## Table of work function, surface energy and density of states near the Fermi level for films that contain palladium

The table lists work function, surface energy and density of states near the Fermi level for 8 films that contain palladium, calculated with PBE in Quantum ESPRESSO.

```
crystal       crystal structure    film  work function (eV)  surface energy (J/m²)  DOS within 0.2 eV of the Fermi level (states/eV per atom)
NbPdSi(001)                Pnma  11.2 Å               4.227                  2.192                                                        0.7
Co4Pd(010)                 Immm   7.1 Å               4.609                  2.234                                                        1.2
AuPd(11-20)                R-3m   8.6 Å               5.067                  1.330                                                        1.0
NiPdGe2(010)             P2_1/m   5.3 Å               4.399                  1.145                                                        0.4
Co2Pd(10-10)          CdI2 type   6.8 Å               4.691                  1.910                                                        1.1
Pd3Pt2(100)                C2/m   8.1 Å               5.175                  1.583                                                        2.0
Pd2SiGe(100)               Pmma   9.8 Å               4.638                  0.617                                                        0.2
PdGe(001)                  Pnma   9.5 Å               4.566                  1.194                                                        0.5
```

- Where the density of states near the Fermi level is higher, the surface energy is mostly higher as well.
- Compared with NbPdSi(001), Pd3Pt2(100) has the higher density of states near the Fermi level (2.0 states/eV per atom against 0.7 states/eV per atom), yet its surface energy of 1.583 J/m² is lower than the 2.192 J/m² of NbPdSi(001).
- For the 3 crystals that contain germanium, the surface energy averages 0.985 J/m². The remaining crystals average 1.850 J/m².
- Of all entries, Co4Pd(010) has the highest surface energy and Pd2SiGe(100) the lowest surface energy, at 2.234 J/m² and 0.617 J/m².